Change in volume per atom, distance to the site's neighbours and maximum gap near the Fermi level in a set of point defects in crystals that contain oxygen

This entry holds the change in volume per atom, distance to the site's neighbours and maximum gap near the Fermi level of 10 point defects in crystals that contain oxygen, as calculated with PBE in VASP.

| crystal | crystal structure | defect | change in volume (%) | mean distance to neighbours (Å) | max. gap near the Fermi level (eV) |
|---|---|---|---|---|---|
| BeO | wurtzite | 4.17% Li, +2.4% biaxial strain in the (0001) plane | 0.3 | 1.8694 | 6.93 |
| MgO | Pm-3n | Li-doped, cell of 24 atoms | −0.2 | 2.0356 | 3.08 |
| BaTiO3 | R3m | Sn-doped, cell of 35 atoms | 0.8 | 2.0784 | 2.60 |
| SiGe3O8 | P2/m | 16.7% Al | −0.5 | 1.9003 | 2.38 |
| LaTaO4 | Cmc2_1 | 6.25% N | 0.1 | 2.0374 | 2.02 |
| TaInO4 | Cmmm | Sn-doped, +2% biaxial strain in the (100) plane, cell of 24 atoms | 0.3 | 2.1884 | 1.96 |
| SnO2 | Cmmm | Ti-doped, −2.4% biaxial strain in the (110) plane, cell of 24 atoms | −0.9 | 1.9850 | 1.55 |
| SiGeSn2O8 | Pmmm | In-doped, cell of 48 atoms | 0.8 | 2.1370 | 1.17 |
| HfGeO4 | Cmmm | 3.12% N | 0.4 | 2.0481 | 0.67 |
| GeO2 | rutile | 25% Ag | 7.6 | 2.0534 | 0.46 |

Broadly, a larger change in volume per atom comes with a larger distance to the site's neighbours in this table, although the pattern is not strict. GeO2 with 25% Ag and Sn-doped TaInO4 go against this tendency. GeO2 with 25% Ag has the larger change in volume per atom (7.6 % against 0.3 %), yet its distance to the site's neighbours is smaller (2.0534 Å against 2.1884 Å). Of all entries, Sn-doped TaInO4 shows the largest distance to the site's neighbours (2.1884 Å) and BeO with 4.17% Li the smallest (1.8694 Å).